### Computed maximum shift of a host atom and outward shift of the neighbours of germanium vacancies

The values in the table were obtained from PBEsol calculations in GPAW 26.7.0 and cover the maximum shift of a host atom and outward shift of the neighbours of 8 germanium vacancies.

```
crystal   crystal structure                                                                                         defect  max. shift of a host atom (Å)  mean outward shift of neighbours (Å)
SiGe2                  C2/m  Ge vacancy (next to 2 Ge and 2 Si), +0.5% biaxial strain in the (001) plane, cell of 35 atoms                           0.46                                -0.247
SiGe5                  Imm2             Ge vacancy (next to 4 Ge), +1% biaxial strain in the (001) plane, cell of 29 atoms                           0.42                                -0.341
GeO2               P4_12_12                                                                   Ge vacancy, cell of 23 atoms                           0.75                                -0.412
Ge3Sn                P6_3mc                                           Ge vacancy (next to 1 Ge and 3 Sn), cell of 31 atoms                           0.40                                -0.403
Si7Ge5                   Cm                                                     Ge vacancy (site 4 of 5), cell of 23 atoms                           0.40                                -0.171
Si3Ge2                 R-3m                                                    Ge vacancy (next to 4 Ge), cell of 29 atoms                           0.49                                -0.463
Ge                    Pm-3m                                                                   Ge vacancy, cell of 31 atoms                           0.06                                 0.055
Si4Ge5Sn               Imm2                                                    Ge vacancy (next to 4 Si), cell of 29 atoms                           2.25                                -0.621
```

In this set, the maximum shift of a host atom was largest for the Ge vacancy in Si4Ge5Sn, with 2.25 Å, and smallest for the Ge vacancy in Ge, with 0.06 Å. Across the table, the outward shift of the neighbours was generally smaller for crystals whose maximum shift of a host atom was larger. The tendency did not hold for the Ge vacancy in SiGe2 and the Ge vacancy in Ge3Sn. Although the maximum shift of a host atom of the Ge vacancy in SiGe2 was larger (0.46 Å, compared with 0.40 Å), its outward shift of the neighbours came out larger (-0.247 Å, compared with -0.403 Å).